This brief covers 12 tin-doped crystals. For each, it gives distance to the site's neighbours and change in volume per atom. The values come from PET-OMat-S calculations run in UPET.

```
crystal      crystal structure                      defect  mean distance to neighbours (Å)  change in volume (%)
LaScAl2O6                 Imm2  Sn-doped, cell of 40 atoms                             2.06                  3.17
Al2O3                     Pbcn  Sn-doped, cell of 40 atoms                             2.12                  2.97
ScN                  rock salt  Sn-doped, cell of 32 atoms                             2.27                  0.42
Si4GeC3                  P-43m  Sn-doped, cell of 32 atoms                             2.27                  2.59
Zr2HfN3                  P-3m1  Sn-doped, cell of 24 atoms                             2.42                  2.85
SrAlGaS4                P4/nbm  Sn-doped, cell of 28 atoms                             2.44                  2.19
AlGa2In2P5                  Cm  Sn-doped, cell of 30 atoms                             2.54                  0.11
Al3Ga3As4P2               P3m1  Sn-doped, cell of 36 atoms                             2.61                  1.64
Zn2GaAgSe4               I-42m  Sn-doped, cell of 32 atoms                             2.65                  2.05
AlInSbP                    R3m  Sn-doped, cell of 28 atoms                             2.68                  0.30
Ti2SbP                P6_3/mmc  Sn-doped, cell of 32 atoms                             2.85                 -0.01
Sr3SiO                    Pnma  Sn-doped, cell of 40 atoms                             3.48                  0.93
```

The largest change in volume per atom belongs to Sn-doped LaScAl2O6, at 3.17 %. The smallest belongs to Sn-doped Ti2SbP, at -0.01 %. Sorting by change in volume per atom roughly reverses the order by distance to the site's neighbours. The crystals with a larger change in volume per atom mostly show a smaller distance to the site's neighbours. Not every pair fits. For Sn-doped Zn2GaAgSe4, the change in volume per atom is 2.05 %, larger than the 0.42 % of Sn-doped ScN. Its distance to the site's neighbours of 2.65 Å is larger than the 2.27 Å of Sn-doped ScN. One more case is Sn-doped Sr3SiO against Sn-doped AlGa2In2P5. For change in volume per atom, Sn-doped Sr3SiO has 0.93 % and Sn-doped AlGa2In2P5 has 0.11 %. For distance to the site's neighbours, Sn-doped Sr3SiO has 3.48 Å and Sn-doped AlGa2In2P5 has 2.54 Å. Sn-doped Sr3SiO thus combines the larger change in volume per atom with the larger distance to the site's neighbours. A mean change in volume per atom of 0.51 % holds for the 4 crystals that contain phosphorus. The remaining ones average 2.15 %.